**Results for crystals that contain tantalum, volume per atom and density**

Below, the volume per atom and density of 18 crystals that contain tantalum are shown. These values were obtained from CHGNet 0.3.0 calculations in the chgnet package. The column of mean atomic mass comes from the formula, not from the calculations.

```
crystal	structure	volume per atom (Å³)	mean atomic mass (u)	density (g/cm³)
Ti2Ta2NbVC6	Amm2	10.7	56.13	8.73
Ti2Ta3WN6	P3	11.1	75.54	11.28
TaRuO4	Cmmm	11.6	57.67	8.26
TaVN2	P3m1	12.0	64.98	8.97
TaCo3	Cu3Au type	12.1	89.44	12.29
NaTaO3	R3c	12.2	50.39	6.86
Na2TaNbO6	R3	12.4	41.58	5.57
TaNbIn2O8	P2	12.6	52.62	6.94
NaTaO3	cubic perovskite	12.6	50.39	6.62
Ta4AlC3	P6_3/mmc	12.8	98.35	12.71
ScTaO4	Cmc2_1	13.0	48.32	6.15
Ca2Ta2O7	Fd-3m	13.3	50.37	6.28
TaNb2VO10	Pm	14.0	41.26	4.89
LaTaO4	Cmc2_1	14.1	63.98	7.53
TaSi	rock salt	16.3	104.52	10.64
Zr3TaAl2C2	P3m1	16.5	66.58	6.70
TaRuS4	P2_1/c	17.4	68.38	6.52
TiTa	Pmmn	17.8	114.41	10.65
```

When the crystals are compared, a higher mean atomic mass is usually matched by a higher density. TaRuS4 is an exception. Its mean atomic mass is higher than that of Ti2Ta2NbVC6 (68.38 u against 56.13 u). Yet its density, 6.52 g/cm³, is lower than that of Ti2Ta2NbVC6, 8.73 g/cm³. Why is TaRuS4 less dense than Ti2Ta2NbVC6 despite heavier atoms? The volume per atom is 17.4 Å³ for TaRuS4 and 10.7 Å³ for Ti2Ta2NbVC6. Density equals the mean atomic mass divided by this volume, so the larger volume of TaRuS4 explains the result. The tendency is likewise broken by Zr3TaAl2C2 and TaRuO4. For Zr3TaAl2C2, a mean atomic mass of 66.58 u is obtained. For TaRuO4, 57.67 u is obtained. So Zr3TaAl2C2 has the higher mean atomic mass. Its density of 6.70 g/cm³ is still lower than that of TaRuO4 (8.26 g/cm³). In Zr3TaAl2C2, the atoms are heavier on average than in TaRuO4. They also take up more room, with 16.5 Å³ per atom against 11.6 Å³. Because density is mean atomic mass divided by volume per atom, this larger volume makes Zr3TaAl2C2 the less dense of the two. The density ranges from 4.89 g/cm³ for TaNb2VO10 to 12.71 g/cm³ for Ta4AlC3. Averaged over the 9 crystals that contain oxygen, the density is 6.57 g/cm³. Averaged over the others, it is 9.83 g/cm³.